### Films that contain nitrogen: computed surface energy and mean nearest-neighbour distance

For 18 films that contain nitrogen, the surface energy and mean nearest-neighbour distance were calculated with SevenNet-l3i5 using SevenNet. The values are given below.

| crystal | crystal structure | film | surface energy (J/m²) | mean nearest-neighbour distance (Å) |
|---|---|---|---|---|
| GaIn2As2N(100) | I-4m2 | 4.0 Å | 0.42 | 2.263 |
| Zr2HfN3(001) | Immm | 19.4 Å | 2.14 | 2.244 |
| Hf3CN2(001) | Immm | 14.5 Å | 1.90 | 2.230 |
| Hf2CN(100) | C2/m | 9.7 Å | 2.71 | 2.203 |
| Nb2CN(10-10) | P-3m1 | 10.4 Å | 2.16 | 2.177 |
| Sc3GaIn2N6(100) | C2/m | 14.5 Å | 1.49 | 2.148 |
| TaMoN(110) | P4/nmm | 4.3 Å | 2.18 | 2.119 |
| Sc2Al2InN5(100) | C2/m | 17.6 Å | 2.10 | 2.067 |
| Ti3CN2(100) | C2/m | 4.5 Å | 3.19 | 2.046 |
| Ti3MoN2(100) | Imm2 | 4.1 Å | 1.64 | 2.031 |
| VN(11-20) | WC type | 9.5 Å | 3.04 | 2.007 |
| Ti2CN(010) | C2/m | 6.0 Å | 2.81 | 2.006 |
| TiMoN(110) | Imma | 5.9 Å | 2.16 | 2.000 |
| AlN(110) | rock salt | 10.0 Å | 3.06 | 1.975 |
| AlGaInN3(100) | P2_1 | 14.7 Å | 1.41 | 1.946 |
| GaAlN2(11-20) | P3m1 | 9.5 Å | 1.92 | 1.878 |
| AlBN2(010) | Cm | 8.1 Å | 1.37 | 1.574 |
| BN(110) | zinc blende | 7.6 Å | 2.20 | 1.514 |

The values of mean nearest-neighbour distance show no clear dependence on surface energy here. The largest mean nearest-neighbour distance in the table is found for GaIn2As2N(100) (2.263 Å), and the smallest mean nearest-neighbour distance for BN(110) (1.514 Å). The mean nearest-neighbour distance of TiMoN(110) (2.000 Å) and that of BN(110) (1.514 Å) differ clearly, even though their surface energy is almost the same (2.16 J/m² and 2.20 J/m²).